Computed density, formation energy and lattice parameter a for crystals of space group P4mm that contain antimony

The density, formation energy and lattice parameter a in this table rest on calculations with PBEsol in the unnamed code and cover 6 crystals of space group P4mm that contain antimony.

| crystal | density (g/cm³) | formation energy (eV/atom) | a (Å) |
|---|---|---|---|
| NiSbO3 | 6.910 | -0.923 | 3.6729 |
| LaAg2SbSe2O2 | 7.518 | -1.292 | 3.9860 |
| Co3Cu3Sb2 | 9.688 | 0.099 | 3.7399 |
| Co3Ag3Sb2 | 9.898 | 0.161 | 3.9555 |
| Co3Au3Sb2 | 13.366 | 0.163 | 3.9567 |
| Ag3Ir3Sb2 | 14.004 | 0.189 | 4.0582 |

Of all entries, Ag3Ir3Sb2 has the largest lattice parameter a (4.0582 Å) and NiSbO3 the smallest lattice parameter a (3.6729 Å). The table shows a tendency for the lattice parameter a to be larger when the density is higher. Co3Ag3Sb2 runs against this trend. Its density is higher than that of LaAg2SbSe2O2 (9.898 g/cm³ against 7.518 g/cm³), yet its lattice parameter a is smaller (3.9555 Å against 3.9860 Å). The lattice parameter a climbs steadily along Co3Cu3Sb2 3.7399 Å, Co3Ag3Sb2 3.9555 Å, Co3Au3Sb2 3.9567 Å, where a single element descends its group. A mean lattice parameter a of 3.9999 Å holds for the 3 crystals that contain silver, against 3.7898 Å for the rest.